**Results for films with (110) faces: density of states near the Fermi level and work function**

We calculated density of states near the Fermi level and work function for 17 films with (110) faces with LDA. VASP was used for all runs. The results are listed below. The crystal structures were relaxed beforehand with r2SCAN.

| crystal | crystal structure | film | DOS within 0.2 eV of the Fermi level (states/eV per atom) | work function (eV) |
|---|---|---|---|---|
| Ra(110) | bcc | 17.9 Å | 1.058 | 2.524 |
| La2BiTe(110) | I4_1/amd | 9.2 Å | 0.658 | 3.410 |
| TaNb2CN2(110) | I4mm | 6.6 Å | 0.522 | 3.722 |
| TiTaC2(110) | P4/mmm | 6.6 Å | 0.276 | 4.046 |
| Li2GaAu(110) | F-43m | 8.7 Å | 0.292 | 4.133 |
| TiSi2(110) | Fddd | 8.2 Å | 0.603 | 4.240 |
| TiAlCoCu(110) | Pmm2 | 8.7 Å | 1.011 | 4.635 |
| Ag8Au(110) | I4/mmm | 12.2 Å | 0.308 | 4.685 |
| NiW(110) | P4/mmm | 7.5 Å | 0.941 | 4.697 |
| Mg2TaPt3(110) | P4/mmm | 8.1 Å | 0.583 | 4.703 |
| NbMo(110) | CsCl type | 11.3 Å | 0.853 | 4.724 |
| Ni3Sn4(110) | C2/m | 7.6 Å | 0.663 | 4.733 |
| TiAlCoRu(110) | F-43m | 8.3 Å | 0.571 | 4.768 |
| ReMoTe2S2(110) | Imm2 | 5.0 Å | 0.342 | 4.891 |
| VWGe4(110) | C2/m | 9.1 Å | 0.614 | 5.041 |
| PdPt2(110) | I4/mmm | 7.8 Å | 1.852 | 5.816 |
| IrO2(110) | I4_1/amd | 8.2 Å | 0.634 | 6.496 |

Knowing the work function of a crystal here says little about its density of states near the Fermi level. PdPt2(110) has the highest density of states near the Fermi level in the table, at 1.852 states/eV per atom. TiTaC2(110) has the lowest, at 0.276 states/eV per atom.